Computed mean nearest-neighbour distance and band gap for selected films that contain lithium

In the table, 9 films that contain lithium appear with their mean nearest-neighbour distance and band gap. Each value was calculated with WC in SIESTA.

```
crystal           crystal structure                     film  mean nearest-neighbour distance (Å)  band gap (eV)
SrLi4N2(110)               I4_1/amd                    4.0 Å                                2.023          0.000
LiMgPb2(100)                      –  11 Å, Li at the surface                                3.094          0.000
LiPd2Sb(110)                Heusler                   11.3 Å                                2.666          0.000
Li3Ag(0001)                P6_3/mmc                    4.6 Å                                2.654          0.000
LiZnP(110)             half-Heusler                   18.3 Å                                2.449          1.109
Li2ZnCdP2(11-20)                R3m                    8.4 Å                                2.471          1.264
LiAgF2(110)                  Pmn2_1                    8.5 Å                                1.939          1.815
LiAlO2(001)                P4_12_12                    9.4 Å                                1.781          3.749
Na2LiF3(10-10)                P-3m1                    5.5 Å                                2.035          5.890
```

The mean nearest-neighbour distance was largest for LiMgPb2(100) and smallest for LiAlO2(001), with values of 3.094 Å and 1.781 Å. On the whole, the band gap was smaller where the mean nearest-neighbour distance was larger. This did not hold for Li2ZnCdP2(11-20) and SrLi4N2(110). Although the mean nearest-neighbour distance was larger for Li2ZnCdP2(11-20) (2.471 Å) than for SrLi4N2(110) (2.023 Å), the band gap of Li2ZnCdP2(11-20) (1.264 eV) was larger than that of SrLi4N2(110) (0.000 eV). Nearly equal mean nearest-neighbour distances did not mean similar band gaps: SrLi4N2(110) and Na2LiF3(10-10), at 2.023 Å and 2.035 Å, had band gaps of 0.000 eV and 5.890 eV.